### Computed minimum direct gap, electron affinity and surface energy of films that contain hydrogen

Below are 8 films that contain hydrogen with their minimum direct gap, electron affinity and surface energy. All values are calculated: PBE, run in ABINIT 10.8.3.

\begin{tabular}{lrrrrr}
\hline
crystal & crystal structure & film & minimum direct gap (eV) & electron affinity (eV) & surface energy (J/m²) \\
\hline
RbH(001) & rock salt & 6.0 Å & 3.223 & 0.704 & 0.108 \\
KBH4(110) & F-43m & 9.4 Å & 5.296 & 1.226 & 0.201 \\
BaHCl(100) & P4/nmm & 11.1 Å & 3.519 & 1.276 & 0.413 \\
Cs3HBr2(11-20) & P-6m2 & 9.8 Å & 2.532 & 1.281 & 0.125 \\
LiH(110) & rock salt & 14.2 Å & 3.064 & 1.383 & 0.725 \\
SrH2(111) & fluorite & 16.9 Å & 2.790 & 2.719 & 0.300 \\
Li2PdH4(101) & I4/mmm & 11.0 Å & 1.902 & 3.718 & 0.194 \\
AlH3(11-20) & R-3c & 9.0 Å & 2.316 & 4.634 & 0.574 \\
\hline
\end{tabular}

The electron affinity and the minimum direct gap tend to move in opposite directions here. Compare KBH4(110) and RbH(001). The electron affinity of KBH4(110) is larger (1.226 eV against 0.704 eV), but its minimum direct gap, 5.296 eV, is larger than that of RbH(001), 3.223 eV. Of all entries, AlH3(11-20) has the largest electron affinity (4.634 eV) and RbH(001) the smallest (0.704 eV).